So what we're looking at is maximum gap near the Fermi level and distance to the site's neighbours for 7 point defects in crystals that contain gallium, all calculated with PBE in Quantum ESPRESSO.

```
crystal     crystal structure                      defect  max. gap near the Fermi level (eV)  mean distance to neighbours (Å)
Al3Ga3AsP5                 P1  Pb-doped, cell of 36 atoms                                1.03                           2.7001
GaAlN2                     Pm                     6.25% C                                2.06                           1.9707
GaAlP2                     Cm                      25% Zn                                1.42                           2.3727
GaIn3Se2S2                 Pm  Ge-doped, cell of 32 atoms                                0.83                           2.6138
GaP               zinc blende                    12.5% Se                                0.88                           2.5604
AlGaB4N6                 P3m1                      25% Si                                2.17                           1.8243
Ga2O3                    R-3c  Si-doped, cell of 40 atoms                                2.27                           1.8503
```

For maximum gap near the Fermi level, the two ends are Si-doped Ga2O3 at 2.27 eV and Ge-doped GaIn3Se2S2 at 0.83 eV. If you sort by maximum gap near the Fermi level, the distance to the site's neighbours mostly goes down, so a larger maximum gap near the Fermi level tends to come with a smaller distance to the site's neighbours.

If you compare Pb-doped Al3Ga3AsP5 with Ge-doped GaIn3Se2S2, it goes against the trend. Pb-doped Al3Ga3AsP5 has the larger maximum gap near the Fermi level (1.03 eV against 0.83 eV), and still its distance to the site's neighbours (2.7001 Å) is larger than that of Ge-doped GaIn3Se2S2 (2.6138 Å). Averaged over the 3 crystals that contain phosphorus, the maximum gap near the Fermi level is 1.11 eV, while the others come to 1.83 eV.